### The volume per atom and density of elemental crystals from calculation

Gathered in the table are 8 elemental crystals, together with their volume per atom and density as calculated with the unnamed plane-wave code using r2SCAN.

<table>
<tr><th>crystal</th><th>structure</th><th>volume per atom (Å³)</th><th>density (g/cm³)</th></tr>
<tr><td>Rb</td><td>fcc</td><td>99.4</td><td>1.4</td></tr>
<tr><td>I</td><td>diamond</td><td>59.8</td><td>3.5</td></tr>
<tr><td>Yb</td><td>Pm-3m</td><td>35.7</td><td>8.1</td></tr>
<tr><td>Sc</td><td>Pm-3n</td><td>25.8</td><td>2.9</td></tr>
<tr><td>Ag</td><td>Pm-3m</td><td>20.0</td><td>9.0</td></tr>
<tr><td>Ge</td><td>Cmmm</td><td>18.7</td><td>6.4</td></tr>
<tr><td>Pd</td><td>hcp</td><td>15.0</td><td>11.8</td></tr>
<tr><td>Os</td><td>R-3m</td><td>14.0</td><td>22.5</td></tr>
</table>

Taken together, the entries show the volume per atom falling as the density grows in most cases, so that a higher density mostly goes with a smaller volume per atom. A counterexample is provided by I, whose density is higher than that of Sc (3.5 g/cm³ against 2.9 g/cm³) while its volume per atom is larger (59.8 Å³ against 25.8 Å³). The atoms of I occupy more room than those of Sc, yet I is the denser crystal. The explanation lies in the mean atomic mass, which is 126.90 u for I and only 44.96 u for Sc.